### Ionisation energy and band gap of films with (11-20) faces

The table below gives calculated values of the ionisation energy and band gap for 7 films with (11-20) faces. All calculations used revPBE as implemented in GPAW 26.7.0. The crystal structures used here had previously been relaxed with r2SCAN.

\begin{tabular}{lrrrr}
\hline
crystal & crystal structure & film & ionisation energy (eV) & band gap (eV) \\
\hline
CaCN2(11-20) & R-3m & 3.7 Å & 5.2 & 3.6 \\
MgCdSeS(11-20) & P3m1 & 12.5 Å & 5.8 & 2.0 \\
KYS2(11-20) & R-3m & 6.1 Å & 4.2 & 1.9 \\
GaAlAs2(11-20) & R3m & 8.0 Å & 5.1 & 1.2 \\
MgCdS2(11-20) & R-3m & 15.2 Å & 5.0 & 1.0 \\
GeSnTeSe(11-20) & R3m & 4.2 Å & 4.5 & 1.0 \\
CaGaGeH(11-20) & P3m1 & 10.4 Å & 4.0 & 0.6 \\
\hline
\end{tabular}

There is a clear tendency for the ionisation energy to be higher in crystals whose band gap is larger. One departure from this trend involves KYS2(11-20) and MgCdS2(11-20): although the band gap of KYS2(11-20) is larger (1.9 eV versus 1.0 eV), its ionisation energy, 4.2 eV, is lower than that of MgCdS2(11-20), 5.0 eV.